### Table of crystals of space group R-3m with density and volume per atom

The table holds 10 crystals of space group R-3m. It lists their density and volume per atom. The unnamed code was used to compute these with PBE. Mean atomic mass is taken from the formula. It is not part of the computed results.

```
crystal	density (g/cm³)	volume per atom (Å³)	mean atomic mass (u)
Re2Br	12.036	20.8	150.8
Sn2Pb3Se5	7.135	29.2	125.4
WSe2	7.790	24.3	113.9
In2TeBr4	4.121	39.0	96.7
PdGe2	7.458	18.7	83.9
Se	5.790	22.6	79.0
Al4Ru3	6.489	15.0	58.7
KAgF2	4.348	17.7	46.2
V3F	5.420	13.2	43.0
Si4Ge	2.916	21.1	37.0
```

Of all crystals here, Re2Br has the highest density. Its value is 12.036 g/cm³. The lowest density is that of Si4Ge, at 2.916 g/cm³. The mean atomic mass mostly grows with the density. A few crystals may break this pattern. An exception: Al4Ru3 has a density of 6.489 g/cm³, above the 4.121 g/cm³ of In2TeBr4. Its mean atomic mass, 58.7 u, is lower than the 96.7 u of In2TeBr4. The heavier atoms of In2TeBr4 would raise its density. The larger volume per atom lowers it more. That volume is 39.0 Å³, compared with 15.0 Å³ for Al4Ru3. Since density is mean atomic mass over volume per atom, In2TeBr4 ends up less dense than Al4Ru3.